The table lists the volume per atom and formation energy of 9 crystals that contain rubidium, calculated with PBE in VASP. The column for mean atomic mass follows directly from each formula and involves no calculation of the crystal.

```
crystal      structure  volume per atom (Å³)  mean atomic mass (u)  formation energy (eV/atom)
RbAg3O2          P-3m1                  26.0                 73.51                       -0.42
RbLaZrHfO6          Cm                  14.5                 59.01                       -3.24
Rb2HfCdS4        P-6m2                  32.2                 73.76                       -0.87
Rb4MoSe3S          R3m                  37.4                 78.53                       -0.83
Rb4NiAu6Si2       R-3m                  26.1                126.04                       -0.28
Rb2PtCl6         Fm-3m                  29.6                 64.30                       -1.27
RbErFeSe3         Cmcm                  28.7                 90.91                       -1.44
RbBiP2Se6         P2_1                  30.6                 83.02                       -0.41
RbCo9Au5      P6_3/mmc                  17.5                106.71                        0.38
```

The data give no clear link between the mean atomic mass and the volume per atom. The volume per atom ranges from 14.5 Å³ for RbLaZrHfO6 to 37.4 Å³ for Rb4MoSe3S.